### Computed values for crystals that contain oxygen: minimum direct gaps

Calculated with PBE in FLEUR, the minimum direct gaps of 15 crystals that contain oxygen are set out below. Before these calculations, the crystal structures were relaxed with LDA. The mean atomic mass is not a calculated result but follows from the formula.

| crystal | mean atomic mass (u) | minimum direct gap (eV) |
|---|---|---|
| GaBiO3 (R3c) | 65.3 | 3.342 |
| La2GaInO6 (P4/mmm) | 55.8 | 2.282 |
| BaZr2PbO6 (Pmm2) | 62.3 | 3.700 |
| SrZr2PbO6 (Pmm2) | 57.3 | 3.552 |
| ZnO (zinc blende) | 40.7 | 0.759 |
| SnO2 (Fd-3m) | 50.2 | 1.865 |
| ScAlO3 (R-3) | 24.0 | 4.711 |
| ZrHf3O8 (P-4m2) | 62.9 | 4.472 |
| MgZnO2 (P4/mmm) | 30.4 | 3.233 |
| Sr2HfTiO6 (I4/m) | 49.8 | 2.932 |
| ZnO (P4_2/mnm) | 40.7 | 0.856 |
| LaLuScAlO6 (R3) | 48.2 | 4.668 |
| ScAlO3 (R3c) | 24.0 | 4.972 |
| Ba4ZrSnO8 (C2/m) | 63.4 | 3.781 |
| Ba4HfSnO8 (C2/m) | 69.6 | 3.736 |

At 4.972 eV, the minimum direct gap of ScAlO3 (R3c) is the largest in the table. The minimum direct gap of ZnO (zinc blende), at 0.759 eV, is the smallest. There is no evident connection here between mean atomic mass and minimum direct gap.